Calculated density of states near the Fermi level and distance to the site's neighbours for hafnium-doped crystals

The table below lists the density of states near the Fermi level and distance to the site's neighbours of 12 hafnium-doped crystals, all calculated with PBEsol in the unnamed code.

```
crystal,crystal structure,defect,DOS within 0.4 eV of the Fermi level (states/eV per atom),mean distance to neighbours (Å)
Sc,fcc,"Hf-doped, cell of 27 atoms",1.728,3.1644
ScCuSi,P-62m,"Hf-doped, cell of 27 atoms",0.255,2.9663
YGe3,Cmcm,"Hf-doped, cell of 32 atoms",0.312,2.9165
TiAg,P4/nmm,"Hf-doped, cell of 32 atoms",0.568,2.8917
Ti2NbAl9,C2/m,"Hf-doped, cell of 36 atoms",0.340,2.8476
Sc5Ge3,P6_3/mcm,"Hf-doped, cell of 32 atoms",0.692,2.8377
Ta2RuW,P4/mmm,"Hf-doped, cell of 32 atoms",0.527,2.7791
Ti3Al5Co4,Pm,"Hf-doped, cell of 24 atoms",0.758,2.7329
Ir,fcc,"Hf-doped, cell of 27 atoms",0.891,2.7174
TiNb2N3,Cmcm,"Hf-doped, cell of 24 atoms",0.364,2.2119
WMoN2,P-3m1,"Hf-doped, cell of 36 atoms",0.430,2.1898
ZrTiH2,Pmmm,"Hf-doped, cell of 32 atoms",0.598,1.9768
```

In this table the density of states near the Fermi level and the distance to the site's neighbours show no clear relation to each other. Sorted from the highest density of states near the Fermi level to the lowest density of states near the Fermi level, the list starts with Hf-doped Sc at 1.728 states/eV per atom and ends with Hf-doped ScCuSi at 0.255 states/eV per atom.